## Volumes per atom of crystals of space group Cmmm

The table below lists the volumes per atom of 19 crystals of space group Cmmm, calculated with PBE+U in VASP 6.6.1. The mean atomic mass needs no calculation of this kind, since it follows from the formula of each crystal.

```
crystal        mean atomic mass (u)  volume per atom (Å³)
K3MgFe2F9                        28                 14.24
K4CaNi3F12                       30                 14.52
Ca2Mn3O5                         32                 13.55
RbMn2F7                          33                 15.18
K4Mn3CdF12                       33                 16.09
MgCdF4                           35                 13.66
Sr5Ti4CrO15                      37                 12.17
Rb4MnCo3F12                      40                 14.92
ZnCdF4                           42                 13.53
Sr4HfMn3O12                      44                 12.31
Sr4NbCoO8                        45                 13.86
Sr4MnRuO8                        45                 14.15
Y4NiAgO8                         46                 13.18
Sr2Er2Cr4O11                     47                 12.16
Cs6VSiF14                        52                 20.97
LiLu4FeO8                        64                 11.23
NiIr3O6                          73                 11.51
Gd3SiGe                         114                 24.98
Eu2In16Pt3Rh4                   126                 22.63
```

I don't see a clear connection between the mean atomic mass and the volume per atom in these results. For the 9 crystals that contain oxygen, the average volume per atom is 12.68 Å³. For all the others it is 17.07 Å³. The smallest volume per atom belongs to LiLu4FeO8, at 11.23 Å³. The largest belongs to Gd3SiGe, at 24.98 Å³.